# Calculated band gap and effective electron mass for crystals that contain aluminium

Below you find the band gap and effective electron mass for 8 crystals that contain aluminium. The numbers are calculated values. We used PW91 in GPAW. We did not relax the structures with the same method. That step was done with PBEsol. Unlike the other columns, the mean atomic mass depends only on the formula.

```
crystal,structure,band gap (eV),electron mass (mₑ),mean atomic mass (u)
ScAl6GaN8,P1,3.71,0.301,24.29
AlGaCdS4,I-4,2.51,0.240,48.19
ScAl2BiO6,R32,2.49,0.480,40.39
Al2CuAgCl8,P-4,2.33,1.107,42.41
Al2CdTe2Se2,Ama2,0.63,0.214,82.79
Al2In2SbP3,Amm2,0.57,0.119,62.29
Al2CdTe2Se2,P1,0.49,0.202,82.79
Al2In4As5P,Cm,0.42,0.038,76.57
```

- The effective electron mass spans a range from 0.038 mₑ for Al2In4As5P to 1.107 mₑ for Al2CuAgCl8.
- Crystals with a larger effective electron mass tend to have a larger band gap as well.
- Take Al2CuAgCl8 and ScAl6GaN8. The effective electron mass of Al2CuAgCl8 is larger, 1.107 mₑ against 0.301 mₑ. But its band gap is smaller, 2.33 eV against 3.71 eV.